We calculate the mean nearest-neighbour distance, Young's modulus and maximum zone-centre phonon frequency without LO shift of 10 crystals that contain cadmium. We use AM05 and run the calculations in SIESTA. The table below shows the results.

| crystal | structure | mean nearest-neighbour distance (Å) | Young's modulus (GPa) | max. phonon at Γ, no LO shift (cm⁻¹) |
|---|---|---|---|---|
| Ga2CdO4 | I-4 | 1.911 | 65.9 | 695.88 |
| Mg2ZnCdO4 | Pm | 2.007 | 94.7 | 573.99 |
| Cd2NF | R-3m | 2.380 | 88.3 | 399.50 |
| LiLaCdSb2 | Pmmm | 3.000 | 69.7 | 382.48 |
| Zn2CdHgS4 | Cm | 2.393 | 59.1 | 325.30 |
| CdCuS2 | P3m1 | 2.334 | 41.3 | 316.87 |
| NaCd3 | Cu3Au type | 3.141 | 39.7 | 219.10 |
| InCd2AgSe4 | I-42m | 2.629 | 40.0 | 205.39 |
| Cd2NiAuPb2 | F222 | 2.829 | 56.6 | 203.29 |
| Cd2TeSe | P3m1 | 2.681 | 36.9 | 177.79 |

The table shows a trend. The Young's modulus is usually higher in crystals whose maximum zone-centre phonon frequency without LO shift is higher. Cd2NF has a maximum zone-centre phonon frequency without LO shift of 399.50 cm⁻¹ and a Young's modulus of 88.3 GPa. Ga2CdO4 has a higher maximum zone-centre phonon frequency without LO shift, 695.88 cm⁻¹. Its Young's modulus, 65.9 GPa, is nonetheless lower. This pair goes against the trend.